**Band gap, electron affinity and ionisation energy across films with (100) faces**

This memo reports band gap, electron affinity and ionisation energy for 9 films with (100) faces. All values come from optB88-vdW calculations in SIESTA 5.4.2. The structures are relaxed with r2SCAN first and then used as they are.

```
crystal             crystal structure             film  band gap (eV)  electron affinity (eV)  ionisation energy (eV)
AlGa4As5(100)                    Imm2            8.1 Å           1.18                     3.9                    5.12
AlIn2As3(100)                   I-4m2           10.5 Å           0.93                     4.1                    5.02
Ge(100)                      P4_32_12  8.9 Å, H-capped           1.16                     4.0                    5.11
LaZnSbO(100)                   P4/nmm            6.3 Å           0.28                     2.5                    2.82
Mg2Cd2HgTeSe4(100)                 C2            4.8 Å           1.40                     4.4                    5.84
YClO(100)                      P4/nmm            9.7 Å           4.43                     1.6                    6.03
LiC(100)                         Immm           10.9 Å           3.30                     2.8                    6.10
Sr2TiSnO6(100)                 P4/mbm            8.5 Å           2.20                     3.9                    6.12
AlGa2Sb3(100)                    Imm2            4.3 Å           1.18                     3.7                    4.91
```

Crystals with a larger band gap mostly have a higher ionisation energy as well. The trend fails for YClO(100) against Sr2TiSnO6(100): YClO(100) leads in band gap (4.43 eV against 2.20 eV), but its ionisation energy is lower (6.03 eV against 6.12 eV). At 4.43 eV, the band gap of YClO(100) is the largest in the set. LaZnSbO(100) has the smallest, 0.28 eV.